Elastic constant C11 and shear modulus of crystals of space group P4/mmm

This table gives elastic constant C11 and shear modulus for 14 crystals of space group P4/mmm. They were computed in the unnamed code at the PBEsol level.

| crystal | C11 (GPa) | shear modulus (GPa) |
|---|---|---|
| LaSc2S4I | 89 | 14.5 |
| BaSrPCl | 68 | 23.3 |
| SrCaF4 | 126 | 36.8 |
| Ca2Ni2O5 | 254 | 45.0 |
| ZnNiPd2 | 308 | 47.9 |
| Li5MoP2N | 131 | 57.1 |
| SrHfTi2O6 | 347 | 65.9 |
| HfVSiC | 255 | 84.9 |
| Ba2TaRuO6 | 336 | 99.2 |
| TiZnCo6C2 | 487 | 118.6 |
| TaW2Mo3 | 509 | 133.7 |
| AlCo2W | 463 | 145.3 |
| Hf3TiC4 | 493 | 188.0 |
| Ta3NbC4 | 612 | 215.9 |

Of all entries, Ta3NbC4 has the highest shear modulus (215.9 GPa) and LaSc2S4I the lowest (14.5 GPa). Crystals with a higher shear modulus mostly have a higher elastic constant C11 as well. Compare BaSrPCl and LaSc2S4I: the shear modulus is 23.3 GPa for BaSrPCl and 14.5 GPa for LaSc2S4I, while the elastic constant C11 is 68 GPa and 89 GPa. So the crystal with the higher shear modulus here has the lower elastic constant C11. The 4 crystals that contain carbon have a mean shear modulus of 151.8 GPa, the others one of 66.9 GPa.